# Crystals that contain titanium: densities

Listed below are 10 crystals that contain titanium with their densities. The values were calculated in MACE at the MACE-MPA-0 level. The mean atomic mass in the table was not a result of the calculations but followed from the formula.

| crystal | mean atomic mass (u) | density (g/cm³) |
|---|---|---|
| Zr3TiSe8 (P-43m) | 79.44 | 5.54 |
| Hf2TiMoO8 (Pmm2) | 52.40 | 7.94 |
| SrCaTiPtO6 (I-4) | 46.66 | 6.36 |
| Ti3Nb3Al2C4 (P-3m1) | 43.69 | 5.53 |
| Zr2Ti3N5 (I4/mmm) | 39.61 | 6.06 |
| Ca2TiSnO6 (I4/m) | 34.27 | 4.65 |
| ZrTiO4 (I4_1/amd) | 33.85 | 4.42 |
| K2CaTiO4 (Pmm2) | 28.77 | 3.28 |
| Sc2Ti2O7 (Fd-3m) | 27.06 | 4.12 |
| TiSi3O8 (I-42d) | 21.68 | 1.92 |

The density ranged from 1.92 g/cm³ for TiSi3O8 to 7.94 g/cm³ for Hf2TiMoO8. In most cases, a higher density went with a higher mean atomic mass. The tendency did not hold for SrCaTiPtO6 and Zr3TiSe8. SrCaTiPtO6 had a density of 6.36 g/cm³ and a mean atomic mass of 46.66 u, while Zr3TiSe8 had 5.54 g/cm³ and 79.44 u, so the higher density came with the lower mean atomic mass. The atoms of Zr3TiSe8 were heavier than those of SrCaTiPtO6, yet Zr3TiSe8 was the less dense crystal. The reason was its larger volume per atom, 23.8 Å³ compared with 12.2 Å³. Similar densities did not mean similar mean atomic masses. Zr3TiSe8 and Ti3Nb3Al2C4 had densities of 5.54 g/cm³ and 5.53 g/cm³ but mean atomic masses of 79.44 u and 43.69 u.